**Computed band gap, density and mean nearest-neighbour distance of crystals of space group C2 that contain oxygen**

Calculations with LDA in CP2K gave the band gap, density and mean nearest-neighbour distance shown here. The table contains 8 crystals of space group C2 that contain oxygen. The mean atomic mass was taken from the formula, not from the calculations.

| crystal | band gap (eV) | density (g/cm³) | mean atomic mass (u) | mean nearest-neighbour distance (Å) |
|---|---|---|---|---|
| Sn2CO6 | 1.86 | 5.4 | 38.38 | 1.62 |
| Al2BBiO6 | 3.33 | 5.3 | 36.97 | 1.62 |
| V2ZnCdO7 | 2.27 | 4.7 | 35.61 | 1.77 |
| Ge2CO6 | 4.10 | 4.4 | 28.14 | 1.53 |
| B3AsO6 | 4.59 | 3.2 | 20.33 | 1.41 |
| GeO2 | 4.03 | 3.1 | 34.88 | 1.72 |
| Si2CO6 | 7.20 | 3.1 | 18.24 | 1.48 |
| TiO2 | 3.63 | 1.9 | 26.62 | 1.80 |

The mean atomic mass mostly falls as the band gap rises. Crystals with a larger band gap usually show a lower mean atomic mass. Against the trend, the mean atomic mass of Al2BBiO6 is higher than that of V2ZnCdO7, at 36.97 u against 35.61 u. This holds although the band gap of Al2BBiO6 is larger, at 3.33 eV against 2.27 eV.

The largest band gap in the table belongs to Si2CO6, at 7.20 eV. The smallest belongs to Sn2CO6, at 1.86 eV. In the series Si2CO6 7.20 eV, Ge2CO6 4.10 eV, Sn2CO6 1.86 eV, only one element changes, moving down its group. The band gap decreases every time. Band gaps from LDA are usually too small compared with measurement. LDA tends to underestimate volumes slightly. Densities from LDA are correspondingly slightly high.